Maximum gap near the Fermi level and substitution energy of point defects in crystals that contain silicon

For 9 point defects in crystals that contain silicon we calculated the maximum gap near the Fermi level and substitution energy with PBE, using VASP 6.6.1, and collected the results in the table below.

```
crystal    crystal structure                      defect  max. gap near the Fermi level (eV)  substitution energy (eV)
BaSi6N8                 Imm2   C-doped, cell of 30 atoms                               2.008                     3.941
Si3Ge2                  R-3m  Sb-doped, cell of 30 atoms                               0.397                     1.002
SiC              zinc blende   B-doped, cell of 32 atoms                               1.355                     2.325
Si2N2O                Cmc2_1  Ga-doped, cell of 30 atoms                               4.666                     4.087
Mg4SiGeO8               Ima2  Na-doped, cell of 28 atoms                               3.592                     4.406
Y2SiGeO7                  Cm   F-doped, cell of 33 atoms                               2.854                     1.756
CdSiAs2                I-42d  Cu-doped, cell of 32 atoms                               0.420                     0.838
Hf2SiSnO8              I-4m2  Ga-doped, cell of 48 atoms                               3.179                     5.274
Si3Ge3N8                R-3m  Al-doped, cell of 28 atoms                               1.823                    -1.685
```

The largest maximum gap near the Fermi level here is that of Ga-doped Si2N2O, 4.666 eV, and the smallest is that of Sb-doped Si3Ge2, 0.397 eV. As a rule, the maximum gap near the Fermi level is larger where the substitution energy is higher. This is a tendency, not a strict law. Sb-doped Si3Ge2 and Al-doped Si3Ge3N8 are an example where the tendency fails: the substitution energy of Sb-doped Si3Ge2 is higher (1.002 eV against -1.685 eV), and still its maximum gap near the Fermi level, 0.397 eV, is smaller than the 1.823 eV found for Al-doped Si3Ge3N8. Of the crystals in the table, 4 contain oxygen. Their maximum gap near the Fermi level averages 3.573 eV, while the other crystals average 1.201 eV.

Each defect is neutral. Its energy is for atoms taken from or returned to the pure elements.